# Films that contain hafnium and their computed surface energy, work function and density of states near the Fermi level

The table below lists 11 films that contain hafnium together with their surface energy, work function and density of states near the Fermi level, all of which were calculated with PBEsol in Quantum ESPRESSO.

| crystal | crystal structure | film | surface energy (J/m²) | work function (eV) | DOS within 0.2 eV of the Fermi level (states/eV per atom) |
|---|---|---|---|---|---|
| Hf2Au(001) | I4/mmm | 11.6 Å | 2.91 | 4.131 | 1.4 |
| HfTiN(100) | Pmn2_1 | 7.8 Å | 2.71 | 3.288 | 0.8 |
| HfRu(110) | CsCl type | 6.8 Å | 2.60 | 4.515 | 0.6 |
| HfTi3N2(010) | Amm2 | 6.9 Å | 2.42 | 3.647 | 0.8 |
| Hf4Al2CN(11-20) | P-3m1 | 6.4 Å | 2.32 | 3.339 | 0.6 |
| HfTiSi2(100) | Pmn2_1 | 7.4 Å | 2.14 | 3.831 | 0.6 |
| Zr3Hf2C2N3(010) | Immm | 9.1 Å | 1.69 | 2.696 | 0.2 |
| ZrHfAu4(100) | C2/m | 4.4 Å | 1.62 | 5.055 | 1.0 |
| HfGa2(001) | I4_1/amd | 12.6 Å | 1.51 | 3.993 | 0.3 |
| HfSn(001) | P2_13 | 5.6 Å | 1.22 | 4.000 | 0.5 |
| Hf3S4(001) | C2/m | 11.2 Å | 0.54 | 3.718 | 0.5 |

- The density of states near the Fermi level ranges from 0.2 states/eV per atom for Zr3Hf2C2N3(010) up to 1.4 states/eV per atom for Hf2Au(001), so these two crystals mark the lowest and the highest density of states near the Fermi level in the table.
- Crystals with a higher surface energy tend to have a higher density of states near the Fermi level as well, although this is a tendency rather than a strict rule.
- Compare HfRu(110) with ZrHfAu4(100): HfRu(110) has the higher surface energy, 2.60 J/m² against 1.62 J/m², while its density of states near the Fermi level of 0.6 states/eV per atom is lower than the 1.0 states/eV per atom of ZrHfAu4(100).